Here we give calculated density of states near the Fermi level and maximum zone-centre phonon frequency without LO shift for 9 crystals that contain indium. All values come from vdW-DF-C09 runs in SIESTA 5.4.2.

| crystal | DOS within 0.2 eV of the Fermi level (states/eV per atom) | max. phonon at Γ, no LO shift (cm⁻¹) |
|---|---|---|
| InNiAu2 (P4/mmm) | 0.55 | 187.04 |
| In2NiPdSn4 (P-3m1) | 0.42 | 198.80 |
| Li2InAg (F-43m) | 0.32 | 372.29 |
| InCuAu2 (P4/mmm) | 0.28 | 177.52 |
| InCd2Ag (F-43m) | 0.35 | 129.75 |
| InAg (CsCl type) | 0.39 | 115.09 |
| Ba3Al2In2 (Immm) | 1.12 | 295.11 |
| InBSbN (P3m1) | 0.13 | 841.95 |
| GaInSe2 (R-3m) | 0.28 | 158.93 |

No clear link between density of states near the Fermi level and maximum zone-centre phonon frequency without LO shift appears in these data.